The table below lists the Young's modulus, minimum optical phonon frequency and bulk modulus of 13 crystals of space group Cm that contain tungsten, all calculated with PET-OMat-S in UPET.

| crystal | Young's modulus (GPa) | min. optical phonon at Γ (cm⁻¹) | bulk modulus (GPa) |
|---|---|---|---|
| Ta2W3MoC6 | 527.88 | 129.45 | 336.4 |
| Ta2VW3C6 | 489.38 | 124.04 | 329.0 |
| WMo6C7 | 571.44 | 110.73 | 350.3 |
| Ti3W3C5 | 356.41 | 107.71 | 221.7 |
| TaNbW2Si5 | 282.39 | 99.09 | 190.1 |
| TaW3Si7Ge | 356.40 | 97.67 | 199.7 |
| NbW4Si7Ge3 | 341.01 | 97.40 | 191.7 |
| Nb3W4 | 205.81 | 88.36 | 238.0 |
| CrFe10W | 229.66 | 84.88 | 132.1 |
| NbPdW2Si5 | 195.27 | 74.54 | 184.3 |
| Al6Pt6W | 150.79 | 65.26 | 144.6 |
| HfIn2WO7 | 80.34 | 61.39 | 103.9 |
| Ta2WMo3C6 | 425.45 | 39.12 | 302.3 |

The minimum optical phonon frequency ranges from 39.12 cm⁻¹ for Ta2WMo3C6 up to 129.45 cm⁻¹ for Ta2W3MoC6. As a rule, the Young's modulus and the minimum optical phonon frequency rise together here, although the rule need not hold for every pair. Not every pair follows this. Although Ta2WMo3C6 has a higher Young's modulus than Nb3W4 (425.45 GPa against 205.81 GPa), its minimum optical phonon frequency is lower (39.12 cm⁻¹ against 88.36 cm⁻¹).